The table lists the bulk modulus and Young's modulus of 9 crystals that contain tungsten, all calculated with EAM in LAMMPS 22 Jul 2025.

| crystal | bulk modulus (GPa) | Young's modulus (GPa) |
|---|---|---|
| Ta3Co2WMo3 (R3) | 189.06 | 202.5 |
| Ta6W (Fmmm) | 205.98 | 203.1 |
| TaWMo2 (Cmm2) | 257.75 | 297.4 |
| AgW6 (Fmmm) | 255.70 | 302.8 |
| WMo3 (Pmma) | 282.95 | 342.3 |
| WMo3 (Cmme) | 275.97 | 342.7 |
| W2Mo5 (C2/m) | 292.55 | 346.4 |
| TaW7 (Cmmm) | 292.63 | 367.9 |
| ReW3 (Immm) | 365.88 | 444.9 |

No crystal in the table had a Young's modulus above that of ReW3, which was 444.9 GPa, or below that of Ta3Co2WMo3, which was 202.5 GPa. The bulk modulus tended to follow the Young's modulus. Crystals whose Young's modulus was higher generally showed a higher bulk modulus.

One counterexample was AgW6, whose Young's modulus of 302.8 GPa was higher than that of TaWMo2, at 297.4 GPa. Its bulk modulus, 255.70 GPa, was nevertheless lower than the 257.75 GPa found for TaWMo2. Of the crystals in the table, 4 contain tantalum. Their Young's modulus averaged 267.7 GPa, whereas the others averaged 355.8 GPa.